For 12 crystals of three elements we calculated the maximum zone-centre phonon frequency without LO shift, Young's modulus and Debye temperature with MACE-MPA-0 in MACE, and the results are in the table below.

| crystal | max. phonon at Γ, no LO shift (cm⁻¹) | Young's modulus (GPa) | elastic Debye temperature (K) |
|---|---|---|---|
| Sb4Te3Se3 (C2/m) | 183 | 28.4 | 146 |
| MgAgP (Pnma) | 279 | 50.2 | 243 |
| In2CO (P-6m2) | 310 | 84.2 | 286 |
| AlGa2As3 (P3m1) | 332 | 88.1 | 315 |
| ScInO3 (P6_3/mmc) | 567 | 147.6 | 461 |
| LaSc3O6 (R3) | 619 | 169.1 | 526 |
| NiPdPt (P3m1) | 235 | 189.2 | 310 |
| NbVMn (Imma) | 274 | 213.5 | 444 |
| ZnFeCo2 (P4/mmm) | 227 | 218.7 | 465 |
| ZrV2N3 (C2/m) | 529 | 226.5 | 563 |
| B3PN2 (Imm2) | 686 | 275.1 | 971 |
| W3SiGe5 (Fmm2) | 299 | 323.8 | 455 |

On the whole, the maximum zone-centre phonon frequency without LO shift and the Debye temperature go up together: a higher maximum zone-centre phonon frequency without LO shift tends to come with a higher Debye temperature. In2CO and ZnFeCo2 go the other way. Although the maximum zone-centre phonon frequency without LO shift of In2CO (310 cm⁻¹) is higher than that of ZnFeCo2 (227 cm⁻¹), the Debye temperature of In2CO (286 K) is lower than that of ZnFeCo2 (465 K). In terms of maximum zone-centre phonon frequency without LO shift, Sb4Te3Se3 sits at the low end with 183 cm⁻¹ and B3PN2 at the high end with 686 cm⁻¹. Crystals that contain oxygen (3 of them) have a mean maximum zone-centre phonon frequency without LO shift of 499 cm⁻¹, compared with 338 cm⁻¹ for the others.